Computed density and volume per atom of selected crystals that contain sulfur

We calculated the density and volume per atom of 14 crystals that contain sulfur with PBEsol, using VASP 6.6.1. The results are collected in the table. The mean atomic mass is given by the formula of each crystal and was not computed.

| crystal | structure | mean atomic mass (u) | density (g/cm³) | volume per atom (Å³) |
|---|---|---|---|---|
| AlTlS2 | P6_3/mmc | 74 | 6.08 | 20.2 |
| NiGe3S4 | Pmmm | 51 | 4.98 | 16.9 |
| Ge4SnSe4S | C2/m | 76 | 5.72 | 22.0 |
| Zn3SeS2 | R3m | 57 | 4.63 | 20.3 |
| Zr2SiGeS2 | P-4m2 | 58 | 5.68 | 16.9 |
| InPSe2S2 | C2 | 61 | 3.98 | 25.6 |
| Na2Cd3Se2S2 | Cmm2 | 67 | 4.29 | 26.0 |
| LiNbS3 | R-3c | 39 | 3.41 | 19.1 |
| CdCu2SnTeS3 | Cm | 73 | 5.32 | 22.7 |
| CdPb3S4 | Pm-3m | 108 | 7.37 | 24.3 |
| HgSnTeS | R3m | 120 | 5.97 | 33.3 |
| HfTi7S8 | P-6m2 | 48 | 5.46 | 14.6 |
| GaCuTeS | I2_12_12_1 | 73 | 5.45 | 22.3 |
| Mg3HgTe2S2 | Cm | 74 | 4.40 | 28.0 |

If one sorts the crystals by volume per atom, the mean atomic mass mostly increases along with it: a larger volume per atom tends to come with a higher mean atomic mass. The tendency does not hold for Na2Cd3Se2S2 and Ge4SnSe4S. With 26.0 Å³ against 22.0 Å³, Na2Cd3Se2S2 has the larger volume per atom, but with 67 u against 76 u, its mean atomic mass is lower. No crystal in the table exceeds the volume per atom of HgSnTeS, which is 33.3 Å³, and none falls below that of HfTi7S8, which is 14.6 Å³. If we separate the 4 crystals that contain tellurium from the rest, their mean volume per atom is 26.6 Å³, against 20.6 Å³ for the rest. A word of caution: some of the crystals listed here exist only on paper, and calculations of this kind do not show whether all of them can be made.